VASP calculations with sX-LDA supplied the band gap and volume per atom of the 8 crystals of two elements tabulated below. The column of mean atomic masses is taken from the formulas and not from the calculations.

| crystal | structure | band gap (eV) | volume per atom (Å³) | mean atomic mass (u) |
|---|---|---|---|---|
| GaS | P6_3/mmc | 1.9 | 21.2 | 50.89 |
| PtS2 | P6_3mc | 1.0 | 18.5 | 86.40 |
| ZrS2 | CdI2 type | 1.2 | 22.1 | 51.78 |
| AlAs | NiAs type | 0.0 | 17.3 | 50.95 |
| Nb3Pt | Pm-3n | 0.0 | 16.8 | 118.45 |
| PtS2 | CdI2 type | 0.6 | 17.8 | 86.40 |
| InS | P6_3/mmc | 1.1 | 25.6 | 73.44 |
| AgAu | CsCl type | 0.0 | 17.4 | 152.42 |

InS shows the largest volume per atom in the table (25.6 Å³), while Nb3Pt shows the smallest (16.8 Å³). In most cases, a crystal whose volume per atom is larger also has a larger band gap. Compared with GaS, InS has a larger volume per atom, 25.6 Å³ against 21.2 Å³. Even so, its band gap of 1.1 eV is smaller than that of GaS, 1.9 eV. Among the 5 crystals that contain sulfur, the volume per atom averages 21.0 Å³. The remaining crystals average 17.2 Å³.